## Summary of density, band gap and mean nearest-neighbour distance in crystals of space group C2

For 11 crystals of space group C2, density, band gap and mean nearest-neighbour distance were calculated with PBEsol in Quantum ESPRESSO and are tabulated below. Only the mean atomic mass is not a calculated quantity, as it is set by the formula.

| crystal | mean atomic mass (u) | density (g/cm³) | band gap (eV) | mean nearest-neighbour distance (Å) |
|---|---|---|---|---|
| Al2GaIn2Sb5 | 96 | 5.162 | 0.443 | 2.6855 |
| TiMoSi2Ge2 | 58 | 6.672 | 0.000 | 2.5438 |
| Al2GaIn2As5 | 73 | 4.878 | 0.650 | 2.4909 |
| Al2GaIn2P5 | 51 | 3.813 | 1.569 | 2.3968 |
| TaNb2CN2 | 68 | 10.408 | 0.000 | 2.2195 |
| Al2GaIn2N5 | 42 | 5.662 | 1.423 | 1.9510 |
| NbVAg6O8 | 57 | 6.618 | 0.890 | 1.9345 |
| Hf2SnO6 | 64 | 4.576 | 3.670 | 1.9301 |
| ZrTiO4 | 34 | 4.385 | 2.578 | 1.9292 |
| Ti4GeSnO12 | 32 | 2.999 | 3.569 | 1.7931 |
| LaScSi2O7 | 32 | 4.197 | 4.722 | 1.7365 |

Broadly, a crystal with a larger mean nearest-neighbour distance has a smaller band gap. One case against the tendency is Al2GaIn2As5 versus TaNb2CN2: mean nearest-neighbour distance 2.4909 Å against 2.2195 Å, but band gap 0.650 eV against 0.000 eV, so the band gap of Al2GaIn2As5 is larger. For the 5 entries that contain oxygen, the mean band gap comes to 3.086 eV, compared with 0.681 eV for the rest. Whether every one of these crystals can be made is not shown by such calculations. Some exist only on paper.